## Crystals that contain nitrogen: elastic constant C44 and Young's modulus

In this exercise we look at 14 crystals that contain nitrogen. Their elastic constant C44 and Young's modulus were calculated with r2SCAN, using the unnamed code, and are listed in the table. Only the formula is needed for the mean atomic mass, so it does not depend on the calculations.

<table>
<tr><th>crystal</th><th>C44 (GPa)</th><th>Young's modulus (GPa)</th><th>mean atomic mass (u)</th></tr>
<tr><td>B4PN3 (P-43m)</td><td>309</td><td>627</td><td>15</td></tr>
<tr><td>ScN (zinc blende)</td><td>75</td><td>130</td><td>29</td></tr>
<tr><td>VN (WC type)</td><td>285</td><td>665</td><td>32</td></tr>
<tr><td>AlGa2N3 (I-4m2)</td><td>170</td><td>297</td><td>35</td></tr>
<tr><td>Sc5InN6 (P-3m1)</td><td>130</td><td>359</td><td>35</td></tr>
<tr><td>Ti3NbN4 (Pm-3m)</td><td>164</td><td>505</td><td>37</td></tr>
<tr><td>Sc2InN3 (P-3m1)</td><td>108</td><td>323</td><td>41</td></tr>
<tr><td>YGaN2 (P4/mmm)</td><td>118</td><td>279</td><td>47</td></tr>
<tr><td>Y3InN4 (Pm-3m)</td><td>122</td><td>285</td><td>55</td></tr>
<tr><td>Zr3InN4 (Pm-3m)</td><td>97</td><td>304</td><td>56</td></tr>
<tr><td>Zr3HfN4 (I4/mmm)</td><td>127</td><td>402</td><td>64</td></tr>
<tr><td>HfNb2CN2 (P-3m1)</td><td>197</td><td>419</td><td>67</td></tr>
<tr><td>WN2 (P-6m2)</td><td>231</td><td>597</td><td>71</td></tr>
<tr><td>Ta2MoN3 (P-6)</td><td>155</td><td>370</td><td>83</td></tr>
</table>

In most cases, a crystal with a higher Young's modulus also has a higher elastic constant C44. Compare Zr3HfN4 with AlGa2N3. The Young's modulus of Zr3HfN4 is higher (402 GPa against 297 GPa), while its elastic constant C44 is lower (127 GPa against 170 GPa). B4PN3 has the highest elastic constant C44 in the table, 309 GPa, and ScN the lowest, 75 GPa.